### Computed shortest interatomic distance and c/a ratio for a set of crystals of space group R-3m

The following table reports calculated shortest interatomic distance and c/a ratio for 17 crystals of space group R-3m. The calculations were made with PBEsol, and the unnamed code was used throughout. It should be understood that the mean atomic mass follows from the formula and is not a calculated result.

| crystal | mean atomic mass (u) | shortest distance (Å) | c/a |
|---|---|---|---|
| As | 74.92 | 2.52 | 2.604 |
| NaYS2 | 44.00 | 2.72 | 5.020 |
| B6As | 19.97 | 1.73 | 1.934 |
| Co7W6 | 116.58 | 2.35 | 5.385 |
| Bi | 208.98 | 3.06 | 2.522 |
| Sn2Rh3S2 | 87.18 | 2.29 | 2.358 |
| TaCo3 | 89.44 | 2.40 | 3.635 |
| Mo2N | 68.64 | 2.13 | 5.142 |
| YOF | 41.30 | 2.25 | 4.986 |
| CuCrO2 | 36.88 | 1.83 | 5.709 |
| Lu | 174.97 | 3.33 | 7.150 |
| Hf3N4 | 84.50 | 2.02 | 7.371 |
| In2Co3S2 | 67.22 | 2.13 | 2.556 |
| GeP3 | 41.39 | 2.24 | 1.345 |
| B | 10.81 | 1.67 | 2.563 |
| K2Sn2O3 | 51.94 | 2.04 | 2.340 |
| Ni3Sn2S2 | 68.23 | 2.16 | 2.402 |

In general, a higher mean atomic mass is accompanied by a larger shortest interatomic distance, though the relation is not strict. An exception is found in Hf3N4 and NaYS2. The mean atomic mass of Hf3N4 is higher (84.50 u against 44.00 u), but its shortest interatomic distance, at 2.02 Å, is smaller than that of NaYS2, at 2.72 Å.

Mo2N and YOF also run counter to the general trend: with 68.64 u against 41.30 u, Mo2N has the higher mean atomic mass, while its shortest interatomic distance (2.13 Å) is smaller than that of YOF (2.25 Å). The values of shortest interatomic distance lie between 1.67 Å, found for B, and 3.33 Å, found for Lu.